For 11 crystals of two elements, I computed the density and volume per atom with VASP 6.6.1 at the vdW-DF level, and the results are collected in the following table. The mean atomic mass is fixed by the formula of each crystal and is therefore not a calculated result.

```
crystal   structure  mean atomic mass (u)  density (g/cm³)  volume per atom (Å³)
WC          WC type                  97.9            15.00                 10.84
TiC         WC type                  29.9             4.46                 11.15
HfC       rock salt                  95.3            12.25                 12.91
NbIr         P4/mmm                 142.6            14.29                 16.56
ScAl3    Cu3Au type                  31.5             2.94                 17.76
InPd      CsCl type                 110.6             9.59                 19.16
PbS       rock salt                 119.6             6.97                 28.50
YSb       rock salt                 105.3             5.62                 31.10
PbSe      rock salt                 143.1             7.49                 31.71
FeI2      CdI2 type                 103.2             4.92                 34.83
PbTe      rock salt                 167.4             7.41                 37.53
```

The volume per atom ranges from 10.84 Å³ for WC to 37.53 Å³ for PbTe. A larger volume per atom usually goes together with a higher mean atomic mass in this table. FeI2 does not fit this tendency: its volume per atom is larger than that of NbIr (34.83 Å³ against 16.56 Å³), yet its mean atomic mass is lower (103.2 u against 142.6 u). ScAl3 and WC form another exception. In my results the volume per atom of ScAl3 is 17.76 Å³ and that of WC is 10.84 Å³, making it the larger volume per atom of the two. The mean atomic mass of ScAl3, however, is 31.5 u, which is lower than the 97.9 u found for WC. The volume per atom increases steadily along PbS 28.50 Å³, PbSe 31.71 Å³, PbTe 37.53 Å³, where only one element changes, descending one group. Averaged over the 3 crystals that contain carbon, the volume per atom is 11.63 Å³. For the rest of the table, the mean is 27.14 Å³.